Let us work through a set of 8 crystals that contain tungsten. Their density and volume per atom were calculated with SIESTA 5.4.2 at the PBE level and are listed below.

```
crystal,density (g/cm³),volume per atom (Å³)
Mn3WO8 (C2/m),6.37,10.347
WMoSi4 (Cmme),7.90,13.738
Hf2VWSi4 (Pmmm),9.30,15.720
ZrWN2 (P-6m2),9.70,12.976
Nb2WMo2 (I4/mmm),11.13,16.758
NbWMo2 (Heusler),11.86,16.400
WMoN2 (P6_3/mmc),12.50,10.225
Co3W (Cu3Au type),12.88,11.619
```

If we sort the crystals by density, the volume per atom values come out in no recognisable order. The density in g/cm³ equals 1.6605 times the mean atomic mass in u, divided by the volume per atom in Å³.